# Calculated band gaps of crystals that contain phosphorus

Here we consider 13 crystals that contain phosphorus and report their band gaps, which were calculated at the r2SCAN level with VASP. The crystal structures entering these calculations had been relaxed with PBE in a prior step. The mean atomic mass listed in the table follows from the formula alone and was not computed.

```
crystal            mean atomic mass (u)  band gap (eV)
Al4As3P (Pmm2)                       45           1.68
CrFeBP (Pmn2_1)                      37           0.00
Li2GaPTe (P4/mmm)                    48           0.00
AlGaPN (P-6m2)                       35           0.00
Li3PS4 (I-42m)                       23           3.16
InP (zinc blende)                    73           0.88
GaP (zinc blende)                    50           1.91
Ga6AsP5 (Cm)                         54           0.93
Al3Ga3As4P2 (Cm)                     54           1.77
Al12SbAs8P3 (Cm)                     47           1.68
Al2PCl (R-3m)                        30           0.00
Ag5PS4Cl2 (Amm2)                     64           1.75
FeMoSbP (Pm)                         76           0.00
```

For these crystals, the mean atomic mass and the band gap appear to vary independently of one another.